Mean nearest-neighbour distance, density and formation energy in crystals of space group P3m1

We use VASP 6.6.1 to calculate, with PBE, the mean nearest-neighbour distance, density and formation energy of 14 crystals of space group P3m1. The table collects the results. We obtain the mean atomic mass from the formula alone, not from the calculations.

| crystal | mean nearest-neighbour distance (Å) | density (g/cm³) | formation energy (eV/atom) | mean atomic mass (u) |
|---|---|---|---|---|
| GeSn2Pb | 2.7685 | 6.16 | 0.1592 | 129 |
| AgBiSe2 | 2.6901 | 6.06 | −0.1631 | 119 |
| In6Sb3As2P | 2.7174 | 5.27 | −0.1448 | 103 |
| CdGeBiN | 2.2079 | 6.98 | 0.3661 | 102 |
| Ge8Sn4Te8Se3S | 2.8260 | 5.75 | −0.1972 | 98 |
| Cu2AgRu | 2.6147 | 9.94 | 0.2773 | 84 |
| CdGeAsN | 2.1111 | 5.63 | 0.1378 | 68 |
| HfSi2Ge2C | 2.2234 | 6.51 | 0.1809 | 65 |
| TiAl2Mo | 2.7759 | 5.06 | −0.0069 | 49 |
| ZrSn3O8 | 1.9385 | 2.65 | −1.7415 | 48 |
| LaY2ScO6 | 2.2671 | 5.49 | −3.4242 | 46 |
| Y3Sc2BN6 | 2.2694 | 5.16 | −1.1170 | 38 |
| Na4PBr2N | 2.5762 | 2.62 | −0.8350 | 37 |
| Mg2CdO3 | 2.0193 | 4.22 | −2.0511 | 35 |

Cu2AgRu has the highest density in the table, 9.94 g/cm³, and Na4PBr2N has the lowest density, 2.62 g/cm³. Where the formation energy is higher, the density tends to be higher too.

Na4PBr2N and LaY2ScO6 break the tendency. The formation energy is higher for Na4PBr2N (−0.8350 eV/atom, against −3.4242 eV/atom), while the density is lower for Na4PBr2N (2.62 g/cm³, against 5.49 g/cm³). Likewise, TiAl2Mo has a higher formation energy than Ge8Sn4Te8Se3S (−0.0069 eV/atom against −0.1972 eV/atom), and still its density of 5.06 g/cm³ is lower than the 5.75 g/cm³ we compute for Ge8Sn4Te8Se3S. On average, the density is 4.12 g/cm³ for the 3 crystals that contain oxygen and 5.92 g/cm³ for the others.